**Comparing surface energy and mean nearest-neighbour distance across films with (11-20) faces**

Below are 6 films with (11-20) faces. Their surface energy and mean nearest-neighbour distance come from calculations with PET-MAD-S 1.6 in UPET.

```
crystal         crystal structure    film  surface energy (J/m²)  mean nearest-neighbour distance (Å)
GaInAsN(11-20)                R3m   7.6 Å                    0.7                                 2.08
B2SbAs(11-20)                 R3m   3.5 Å                    1.0                                 2.02
In4AuIr(11-20)               R-3m   9.2 Å                    0.9                                 2.70
MgGeN2(11-20)                P3m1  11.2 Å                    1.2                                 1.85
WSi3C4(11-20)                P3m1   7.8 Å                    2.6                                 1.85
BaPdAs(11-20)               P-6m2   6.5 Å                    0.8                                 2.74
```

The highest surface energy belongs to WSi3C4(11-20), with 2.6 J/m². The lowest surface energy belongs to GaInAsN(11-20), with 0.7 J/m². Crystals with a higher surface energy mostly have a smaller mean nearest-neighbour distance. This is a trend, not a strict rule.

In4AuIr(11-20) does not fit the trend when compared with GaInAsN(11-20). It has the higher surface energy of the two (0.9 J/m² and 0.7 J/m²). However, its mean nearest-neighbour distance is larger (2.70 Å and 2.08 Å). The mean surface energy is 0.8 J/m² for the 3 crystals that contain arsenic. It is 1.6 J/m² for the other crystals.